## The electron affinity, ionisation energy, band gap and surface energy of some films that contain bromine

Below are 9 films that contain bromine. Their electron affinity, ionisation energy, band gap and surface energy come from calculations with PBEsol in Quantum ESPRESSO.

| crystal | crystal structure | film | electron affinity (eV) | ionisation energy (eV) | band gap (eV) | surface energy (J/m²) |
|---|---|---|---|---|---|---|
| YTlBr4(010) | Cmmm | 5.2 Å | 3.210 | 6.46 | 3.25 | 0.04 |
| LiCuBr2(100) | Pmn2_1 | 6.0 Å | 2.924 | 5.28 | 2.36 | 0.11 |
| Ca2BrCl3(11-20) | P-6m2 | 11.8 Å | 2.123 | 6.29 | 4.16 | 0.12 |
| LiAg2BrCl2(11-20) | P3m1 | 3.8 Å | 3.662 | 6.26 | 2.60 | 0.13 |
| RbInBr4(010) | P2_1/c | 3.6 Å | 3.947 | 6.32 | 2.37 | 0.17 |
| RbBr(110) | CsCl type | 17.3 Å | 1.548 | 5.26 | 3.72 | 0.17 |
| LiAg2Br3(010) | Cmmm | 8.4 Å | 4.132 | 4.99 | 0.85 | 0.17 |
| CsSrBr3(100) | Pnma | 12.6 Å | 2.548 | 6.65 | 4.11 | 0.22 |
| KSn2AsBr2(11-20) | P-6m2 | 8.3 Å | 3.534 | 4.04 | 0.51 | 0.26 |

Crystals with a larger band gap mostly have a smaller electron affinity. This is a trend, not a strict rule. Compare LiAg2BrCl2(11-20) with LiCuBr2(100). The band gap is larger for LiAg2BrCl2(11-20) (2.60 eV) than for LiCuBr2(100) (2.36 eV). But the electron affinity of LiAg2BrCl2(11-20) (3.662 eV) is larger than that of LiCuBr2(100) (2.924 eV). RbInBr4(010) and KSn2AsBr2(11-20) do not follow the trend either. The electron affinity of RbInBr4(010) (3.947 eV) is larger than the electron affinity of KSn2AsBr2(11-20) (3.534 eV). This is even though the band gap of RbInBr4(010) (2.37 eV) is larger than that of KSn2AsBr2(11-20) (0.51 eV).